For 6 crystals of three elements we calculated band gap and effective hole mass with rSCAN, using VASP 6.6.1, and collected the results in the table.

\begin{tabular}{lrr}
\hline
crystal & band gap (eV) & hole mass (mₑ) \\
\hline
Si2SnO6 (C222) & 4.02 & 1.989 \\
Tl3AsO3 (R3m) & 1.49 & 1.029 \\
Ba4SrO5 (I4/m) & 2.50 & 0.989 \\
MgZnSe2 (P3m1) & 2.21 & 0.406 \\
Al3InAs4 (R3m) & 1.38 & 0.250 \\
SrSn3Te4 (Pm-3m) & 0.36 & 0.051 \\
\hline
\end{tabular}

In most pairs, the crystal with the larger effective hole mass also has the larger band gap. An exception appears with Tl3AsO3 (effective hole mass 1.029 mₑ, band gap 1.49 eV) and Ba4SrO5 (effective hole mass 0.989 mₑ, band gap 2.50 eV): the crystal with the larger effective hole mass, Tl3AsO3, has the smaller band gap. No crystal here exceeds the band gap of Si2SnO6, which is 4.02 eV, and none falls below that of SrSn3Te4, which is 0.36 eV.